We calculate density, minimum direct gap, effective electron mass and mean nearest-neighbour distance for 6 crystals that contain copper with PBE, running VASP, and list the results below.

```
crystal       structure  density (g/cm³)  minimum direct gap (eV)  electron mass (mₑ)  mean nearest-neighbour distance (Å)
GaInCu2O4          Pmma              6.1                      0.4                0.44                                 1.92
InCu7O4            C2/m              5.8                      0.7                0.23                                 1.91
K2CuAs             Cmcm              3.1                      1.1                0.27                                 2.89
AlGaCu2S4           I-4              3.8                      1.1                0.18                                 2.30
NaLi2TiCuSe4      P-42m              3.4                      1.9                1.23                                 2.51
NbCu3Se3S           R3m              5.0                      1.9                1.14                                 2.38
```

The density is highest for GaInCu2O4 (6.1 g/cm³) and lowest for K2CuAs (3.1 g/cm³). The table shows the mean nearest-neighbour distance mostly running against the density: higher density, smaller mean nearest-neighbour distance. Not every pair follows the pattern. For GaInCu2O4 and InCu7O4, the densities are 6.1 g/cm³ and 5.8 g/cm³, so GaInCu2O4 has the higher density, yet the mean nearest-neighbour distances are 1.92 Å and 1.91 Å, and the mean nearest-neighbour distance of GaInCu2O4 is the larger one.